## Calculated band gaps of crystals that contain tin

Calculated values (RPBE, GPAW) of the band gaps for 10 crystals that contain tin follow. The crystal structures were relaxed beforehand with PBE. The formula alone determines the mean atomic mass given in the table. Calculations with RPBE usually give band gaps smaller than those measured.

| crystal | mean atomic mass (u) | band gap (eV) |
|---|---|---|
| Si2SnO6 (C2) | 30 | 3.4 |
| Si2SnO6 (C222) | 30 | 3.2 |
| SiSnC2 (P6_3mc) | 43 | 1.6 |
| SiGe2SnS5 (Cm) | 50 | 0.7 |
| SrSnO3 (cubic perovskite) | 51 | 1.1 |
| ZnCdSnO4 (Pmma) | 51 | 0.5 |
| Hf3SnO8 (C2/m) | 65 | 2.8 |
| SiSn (CsCl type) | 73 | 0.0 |
| GeSn (R-3m) | 96 | 0.0 |
| Nb6HgSn (Pm-3) | 110 | 0.0 |

The mean band gap is 2.2 eV among the 5 crystals that contain oxygen and 0.5 eV among the rest. As a rule, a higher mean atomic mass goes with a smaller band gap, though not in every case. Compare Hf3SnO8 with SiGe2SnS5: mean atomic mass 65 u against 50 u, band gap 2.8 eV against 0.7 eV. The mean atomic mass of Hf3SnO8 is higher, yet its band gap is larger.